Using the unnamed code with r2SCAN+D3(BJ)-ATM, the Fermi velocity and mean nearest-neighbour distance were calculated for each of 7 crystals of the CsCl type, and the table records the results.

```
crystal  mean Fermi velocity (×10⁵ m/s)  mean nearest-neighbour distance (Å)
ZnAg                              15.29                               2.7103
ThP                                5.23                               3.0686
ThAs                               4.87                               3.1485
ThSb                               4.36                               3.3323
ThBi                               4.06                               3.3964
ThSn                               3.70                               3.3461
LaMg                               3.67                               3.4203
```

On the whole, the Fermi velocity was lower where the mean nearest-neighbour distance was larger. This did not hold for ThBi and ThSn. Although the mean nearest-neighbour distance was larger for ThBi (3.3964 Å) than for ThSn (3.3461 Å), the Fermi velocity of ThBi (4.06 ×10⁵ m/s) was higher than that of ThSn (3.70 ×10⁵ m/s). In this set, the mean nearest-neighbour distance ranged from 2.7103 Å for ZnAg to 3.4203 Å for LaMg.